**Values of work function and density of states near the Fermi level in films with (11-20) faces that contain arsenic**

We computed the work function and density of states near the Fermi level of 8 films with (11-20) faces that contain arsenic at the PBE level in GPAW 26.7.0, and the table gathers the values. Structural relaxation was carried out separately, with PBEsol, ahead of these calculations.

| crystal | crystal structure | film | work function (eV) | DOS within 0.2 eV of the Fermi level (states/eV per atom) |
|---|---|---|---|---|
| LiGaSnAs2(11-20) | – | 8 Å, Ga at the surface | 4.36 | 0.265 |
| LiSn2As2(11-20) | – | 8 Å, Sn at the surface | 3.90 | 0.276 |
| TaAs(11-20) | WC type | 11.8 Å | 4.25 | 0.379 |
| CdGeAsP(11-20) | R3m | 6.1 Å | 4.95 | 0.505 |
| In2AsP(11-20) | – | 10 Å, In at the surface | 4.50 | 0.545 |
| In6Sb4As5P5(11-20) | – | 10 Å, Sb at the surface | 4.63 | 0.666 |
| CoCuSbAs(11-20) | P3m1 | 5.7 Å | 4.41 | 0.738 |
| Fe2AsI(11-20) | P-6m2 | 7.5 Å | 4.18 | 0.973 |

Of all the entries, Fe2AsI(11-20) reaches the highest density of states near the Fermi level (0.973 states/eV per atom), while LiGaSnAs2(11-20) has the lowest density of states near the Fermi level (0.265 states/eV per atom). Comparing the work function with the density of states near the Fermi level, no clear trend emerges across these crystals.